# A table of ionisation energy, band gap and electron affinity for films with (110) faces

Collected here are the ionisation energy, band gap and electron affinity of 7 films with (110) faces, as obtained from RPBE calculations in SIESTA. Prior to the calculations reported here, each structure was relaxed with PBE.

```
crystal,crystal structure,film,ionisation energy (eV),band gap (eV),electron affinity (eV)
GeSn(110),zinc blende,"8.8 Å, H-capped",4.451,0.72,3.7
GaCuSe2(110),I-42d,8.0 Å,5.062,1.20,3.9
AlCuSe2(110),I-42d,10.0 Å,5.151,1.27,3.9
GaInN2(110),I-42d,3.4 Å,5.258,1.61,3.7
LiCuO(110),I4/mmm,18.1 Å,3.821,1.61,2.2
Si2N2O(110),Cmc2_1,9.4 Å,6.564,3.61,3.0
ZrSiO4(110),I4_1/amd,4.7 Å,7.579,3.83,3.7
```

Of all the entries, ZrSiO4(110) reaches the largest band gap and GeSn(110) the smallest band gap, at 3.83 eV and 0.72 eV respectively. In most cases, a crystal with a larger band gap also has a higher ionisation energy. Against this trend, LiCuO(110) has a larger band gap than GaCuSe2(110) (1.61 eV and 1.20 eV), but an ionisation energy that is lower, 3.821 eV as opposed to 5.062 eV. A mean band gap of 3.02 eV is found for the 3 crystals that contain oxygen, compared with 1.20 eV for the others.